Results for point defects in crystals that contain cadmium, distance to the site's neighbours and change in volume per atom

Calculated here with LDA in the unnamed code: distance to the site's neighbours and change in volume per atom of 10 point defects in crystals that contain cadmium, one row per crystal.

\begin{tabular}{lrrrr}
\hline
crystal & crystal structure & defect & mean distance to neighbours (Å) & change in volume (\%) \\
\hline
Mg2ZnCd2HgTe6 & C2 & Bi-doped, cell of 36 atoms & 3.00 & 2.1 \\
Sr3CdIrO6 & R-3c & Ga-doped, cell of 44 atoms & 2.01 & -0.1 \\
Zn3BeCd4Te8 & Pm & Al-doped, cell of 32 atoms & 2.66 & 1.0 \\
Be2Cd2HgTe5 & R3m & Sb-doped, cell of 30 atoms & 2.67 & -0.6 \\
CdPbTe2 & R-3m & Fe-doped, cell of 28 atoms & 2.79 & -3.4 \\
MgSc4Al2Cd & R-3m & Li-doped, cell of 32 atoms & 2.89 & -0.5 \\
Cd7Te2S5 & R3m & Bi-doped, cell of 42 atoms & 2.76 & 0.1 \\
ZnCdTeSe & R3m & Ag-doped, cell of 28 atoms & 2.64 & -0.2 \\
Mg5CdTe6 & C2 & Al-doped, cell of 36 atoms & 2.86 & -0.3 \\
Cd2AgAu & Heusler & 12.5\% Zn & 2.81 & -0.4 \\
\hline
\end{tabular}

No clear relation between change in volume per atom and distance to the site's neighbours shows up in this table.